Calculated density of states near the Fermi level and work function of films with (110) faces

The table lists the density of states near the Fermi level and work function of 8 films with (110) faces, as calculated with revPBE in GPAW. The geometries were taken from an earlier relaxation with PBE.

| crystal | crystal structure | film | DOS within 0.2 eV of the Fermi level (states/eV per atom) | work function (eV) |
|---|---|---|---|---|
| SrMg(110) | CsCl type | 17.8 Å | 1.010 | 2.74 |
| NbC(110) | zinc blende | 13.7 Å | 0.464 | 3.76 |
| TiVSi4(110) | F222 | 8.1 Å | 0.666 | 4.01 |
| MnCo2Pd(110) | P4mm | 7.8 Å | 0.864 | 4.35 |
| TiRu(110) | CsCl type | 8.7 Å | 0.735 | 4.39 |
| Nb(110) | bcc | 11.7 Å | 1.432 | 4.40 |
| ZnPt(110) | P4/mmm | 6.1 Å | 0.374 | 4.57 |
| Co2NiIr(110) | Pmmm | 4.2 Å | 1.448 | 4.95 |

The work function ranges from 2.74 eV for SrMg(110) to 4.95 eV for Co2NiIr(110). No clear relation between the work function and the density of states near the Fermi level is apparent in this table. TiRu(110) and Nb(110) are nearly alike in work function (4.39 eV and 4.40 eV) yet differ clearly in density of states near the Fermi level (0.735 states/eV per atom and 1.432 states/eV per atom).